Table of net spin moments per atom for crystals that contain barium

This table contains calculated net spin moments per atom for 15 crystals that contain barium. Method: PBEsol. Program: CP2K. The calculations used structures previously relaxed with r2SCAN. Mean atomic mass: obtained from the formula, not computed.

```
crystal	structure	net moment per atom (μB)	mean atomic mass (u)
BaMnSb2	I4/mmm	0.000	109
Ba2HfRuO6	Fm-3m	0.200	65
Ba2NiWO6	Fm-3m	0.200	61
BaNi3O4	Cmmm	0.253	47
Ba2ZrRuO6	P4/mmm	0.000	56
BaSrCo2O6	P-6m2	0.200	44
Ba2CoMoO6	Fm-3m	0.300	53
Ba3Ru2O7	I4/mmm	0.000	61
Ba2AlOsO6	Fm-3m	0.286	59
BaMnSbF	P4/nmm	0.000	83
Ba2NbFeO6	P4/mmm	0.432	52
Ba2HfRuO6	P4/mmm	0.185	65
BaYFe2O5	P4/mmm	0.883	46
BaCoO3	P6_3/mmc	0.200	49
BaSrCo2O6	P4/mmm	0.562	44
```

A higher mean atomic mass mostly goes with a smaller net spin moment per atom in this set. Against the trend, Ba2HfRuO6 (Fm-3m), although its mean atomic mass (65 u) is higher than that of Ba2ZrRuO6 (56 u), has a net spin moment per atom of 0.200 μB, which is larger than the 0.000 μB of Ba2ZrRuO6.